## Point defects in crystals that contain antimony: calculated defect formation energy, outward shift of the neighbours and maximum shift of a host atom

Using UPET 0.3.1 with PET-OMat-S, I calculated the defect formation energy, outward shift of the neighbours and maximum shift of a host atom of 18 point defects in crystals that contain antimony, as listed below.

| crystal | crystal structure | defect | defect formation energy (eV) | mean outward shift of neighbours (Å) | max. shift of a host atom (Å) |
|---|---|---|---|---|---|
| Al4SbAs3 | P-42m | As vacancy (site 1 of 2), +1.5% biaxial strain in the (001) plane, cell of 63 atoms | 3.495 | -0.3 | 0.53 |
| ScNiSb | half-Heusler | Ni-on-Sb antisite, cell of 24 atoms | 3.250 | 0.0 | 0.07 |
| Al2SbAs | R3m | Al-on-As antisite, cell of 28 atoms | 2.874 | 0.1 | 0.11 |
| AlGa3InSb5 | R3m | Sb vacancy (next to 1 Al and 3 Ga), cell of 29 atoms | 2.630 | -0.3 | 0.65 |
| AlGa2Sb3 | P3m1 | Sb vacancy (site 2 of 6), cell of 35 atoms | 2.621 | -0.3 | 0.55 |
| Al4Sb3P | P-43m | Al vacancy, cell of 31 atoms | 2.578 | -0.3 | 0.36 |
| Ga2SbAs | Pmm2 | Ga vacancy (next to 3 As and 1 Sb), cell of 23 atoms | 2.447 | -0.3 | 0.58 |
| BiSbO4 | C2/c | Bi-on-Sb antisite, cell of 36 atoms | 2.387 | 0.1 | 0.14 |
| Al2Ga2InSb5 | R3m | Sb vacancy (next to 1 Al and 3 In), cell of 29 atoms | 1.754 | -0.3 | 0.57 |
| Na2Zn2SbAs | P4mm | Zn-on-Na antisite (9-fold site), cell of 24 atoms | 1.616 | 0.0 | 0.16 |
| NiSb2 | Pnnm | Ni vacancy, cell of 23 atoms | 1.507 | -0.1 | 0.09 |
| Al2InSb3 | I-4m2 | Sb-on-Al antisite, cell of 30 atoms | 1.366 | 0.3 | 0.26 |
| GaIn2SbP2 | P3m1 | In vacancy (next to 1 P and 3 Sb), cell of 23 atoms | 0.981 | -0.5 | 0.57 |
| AuSb2 | Pa-3 | Au-on-Sb antisite, cell of 24 atoms | 0.398 | -0.1 | 0.37 |
| Al3GaSbAs2P | Amm2 | Ga-on-Al antisite (next to 2 As and 2 P), cell of 32 atoms | 0.360 | 0.0 | 0.02 |
| Bi3SbTe6 | – | Sb-on-Bi antisite (site 2 of 3), sheet, cell of 20 atoms | 0.228 | -0.1 | 0.09 |
| Sb4Te3S3 | – | S-on-Te antisite (site 1 of 3), sheet, cell of 20 atoms | -0.359 | -0.1 | 0.29 |
| Al3Ga3SbAs5 | P3m1 | As-on-Sb antisite, cell of 48 atoms | -0.572 | -0.1 | 0.14 |

Of all the crystals in the table, the Sb vacancy in AlGa3InSb5 came out with the largest maximum shift of a host atom, 0.65 Å, while the Ga-on-Al antisite in Al3GaSbAs2P came out with the smallest maximum shift of a host atom, 0.02 Å. Crystals with a larger maximum shift of a host atom mostly had a smaller outward shift of the neighbours. The Sb-on-Al antisite in Al2InSb3 and the Ni vacancy in NiSb2 did not fit this. The maximum shift of a host atom of the Sb-on-Al antisite in Al2InSb3 was larger (0.26 Å against 0.09 Å), but its outward shift of the neighbours was larger, 0.3 Å against -0.1 Å. Averaged over the 4 crystals that contain indium, the maximum shift of a host atom was 0.51 Å. For the others the mean was 0.25 Å.